### Density and volume per atom across crystals of space group P4/mmm that contain oxygen

This brief covers 12 crystals of space group P4/mmm that contain oxygen. The density and volume per atom in the table come from my optB88-vdW calculations in SIESTA. I took the mean atomic mass from the formula, not from the calculations.

```
crystal     mean atomic mass (u)  density (g/cm³)  volume per atom (Å³)
Ba2TaIrO6                  74.38              9.0                13.791
Rb2Hf2O5                   67.55              6.8                16.604
Ti2SnPb3O9                 65.34              8.3                13.104
Ba2TiPbO6                  62.57              7.1                14.732
Ba2HfTiO6                  59.70              7.2                13.858
SrZr2PbO6                  57.33              6.5                14.603
Sr2TaSnO6                  57.09              6.7                14.238
Ba3Ti2SnO9                 51.36              6.3                13.592
Sr2TiSnO6                  43.78              5.6                13.062
Sr3Ti2SnO9                 41.42              5.4                12.775
SrZrCo2O6                  39.27              6.3                10.364
Sr2NbAlO6                  39.11              5.3                12.279
```

Crystals with a larger volume per atom mostly have a higher mean atomic mass as well, though not in every case. I note an exception in Sr2TaSnO6 and Ti2SnPb3O9. The volume per atom is 14.238 Å³ for Sr2TaSnO6 and 13.104 Å³ for Ti2SnPb3O9, and the mean atomic mass is 57.09 u and 65.34 u, so the mean atomic mass of Sr2TaSnO6 is lower. For the 6 entries that contain strontium, the mean volume per atom comes to 12.887 Å³. For the others it is 14.280 Å³. Rb2Hf2O5 has the largest volume per atom here (16.604 Å³), while SrZrCo2O6 has the smallest (10.364 Å³).

Whether each crystal here can actually be made is beyond what these calculations show. Some exist only on paper.